# Calculated formation energy and volume per atom of crystals that contain vanadium

The table below lists the formation energy and volume per atom of 10 crystals that contain vanadium, as I calculated them with PBE in VASP 6.6.1. No calculation was needed for the mean atomic mass, since the formula fixes it.

\begin{tabular}{lrrrr}
\hline
crystal & structure & formation energy (eV/atom) & mean atomic mass (u) & volume per atom (Å³) \\
\hline
V2WCN2 & P3m1 & -0.754 & 54.3 & 9.4 \\
V2Fe21B6 & Fm-3m & -0.248 & 46.2 & 10.2 \\
Ta4V3C7 & R-3m & -0.543 & 68.6 & 10.3 \\
Ti3V3Al2C4 & P-3m1 & -0.704 & 33.2 & 11.8 \\
Na2VPtO4 & C2/m & -1.454 & 44.5 & 13.8 \\
TbV4Ge2 & P4\_2/mnm & -0.317 & 72.6 & 16.7 \\
Ti3V3Sn5 & P6\_3/mmc & -0.124 & 80.9 & 18.8 \\
YVCoAg & Amm2 & 0.203 & 76.7 & 19.4 \\
La4VAl15 & R-3m & -0.211 & 50.6 & 20.7 \\
La6TmVNi2 & P4/mbm & -0.065 & 117.1 & 28.3 \\
\hline
\end{tabular}

In this table the largest volume per atom belongs to La6TmVNi2, with 28.3 Å³, and the smallest volume per atom to V2WCN2, with 9.4 Å³. In most pairs of crystals, the one with the larger volume per atom also has the higher formation energy. One deviation concerns Na2VPtO4 and V2Fe21B6: with 13.8 Å³ against 10.2 Å³, Na2VPtO4 has the larger volume per atom, yet its formation energy, −1.454 eV/atom, is lower than the −0.248 eV/atom of V2Fe21B6.